The band gap and effective electron mass were calculated for 6 crystals of three elements. The method is PBE. The program is CP2K. Relaxation of the structures was done earlier, with PBEsol. The mean atomic mass comes from the formula, not from the calculations.

```
crystal  structure  band gap (eV)  mean atomic mass (u)  electron mass (mₑ)
TiSi3O8         C2          4.412                    22                 4.7
YSc3O6          R3          4.296                    32                 1.7
Hf3SnO8       Fmm2          3.838                    65                 0.8
ZnSnO3         R-3          1.464                    46                 0.2
Cd5Te4S        R3m          0.336                   110                 0.1
ZrSO         I-4m2          0.312                    46                 0.2
```

The largest value of the band gap is 4.412 eV, for TiSi3O8. The smallest is 0.312 eV, for ZrSO. Crystals with a larger band gap mostly have a larger effective electron mass. Cd5Te4S is an exception. Its band gap is larger than that of ZrSO (0.336 eV against 0.312 eV). But its effective electron mass is smaller: 0.1 mₑ against 0.2 mₑ. PBE usually gives band gaps smaller than those measured.